For each of 13 crystals that contain niobium, the workflow calculated the maximum zone-centre phonon frequency without LO shift and Debye temperature with PET-OMat-S, using UPET. The results are collected in the following table.

| crystal | max. phonon at Γ, no LO shift (cm⁻¹) | elastic Debye temperature (K) |
|---|---|---|
| ZrNbCN (Pmm2) | 567 | 540.0 |
| LaNbC2 (R-3m) | 602 | 514.2 |
| TiNbAl3RhRu4 (Amm2) | 331 | 473.7 |
| TiNbAl2 (Pmmm) | 310 | 456.6 |
| TaNbCo4 (R-3m) | 357 | 455.9 |
| NbCrW2P2 (P4mm) | 350 | 449.8 |
| TiNbGe4 (F222) | 283 | 439.9 |
| Nb2CoCu (Pm) | 247 | 366.6 |
| Nb3AlPtMo3 (Pmm2) | 318 | 365.1 |
| NbW6 (C2/m) | 243 | 348.2 |
| NbW (Cmmm) | 219 | 279.0 |
| Nb2Ge (CdI2 type) | 268 | 250.2 |
| TaNb (Cmmm) | 160 | 172.6 |

- Of the crystals in the table, ZrNbCN has the highest Debye temperature, at 540.0 K, and TaNb the lowest Debye temperature, at 172.6 K.
- As a broad tendency, the crystals with a higher maximum zone-centre phonon frequency without LO shift are also the ones with a higher Debye temperature, though not in every case.
- The tendency does not hold for TaNbCo4 and TiNbAl3RhRu4. Here the crystal with the higher maximum zone-centre phonon frequency without LO shift is TaNbCo4 (357 cm⁻¹ against 331 cm⁻¹), but the Debye temperature of TaNbCo4 (455.9 K) is lower than that of TiNbAl3RhRu4 (473.7 K).